**Table of density of states near the Fermi level and elastic constant C44 for crystals of two elements**

Below you will find 16 crystals of two elements, each with its density of states near the Fermi level and elastic constant C44 as calculated in VASP with optB86b-vdW.

```
crystal	structure	DOS within 0.2 eV of the Fermi level (states/eV per atom)	C44 (GPa)
YP	rock salt	0.11	46.2
NbGe	rock salt	0.78	21.5
LiGa	Fd-3m	0.17	44.6
InN	rock salt	0.01	117.3
ScIn3	Cu3Au type	0.52	23.4
Rh2Sb	antifluorite	0.43	48.2
SnSb	rock salt	0.48	15.3
NiSi2	fluorite	0.30	67.8
CuIr	P4/mmm	1.57	102.2
ScN	rock salt	0.02	167.6
ScAl3	Cu3Au type	0.32	70.8
FePt3	Cu3Au type	1.19	104.0
ThSn3	Cu3Au type	0.77	44.5
PtSn2	fluorite	0.35	20.0
Ni3Pt	Cu3Au type	1.65	131.5
TaC	rock salt	0.32	178.3
```

There is no clear pattern linking the density of states near the Fermi level to the elastic constant C44 in these data.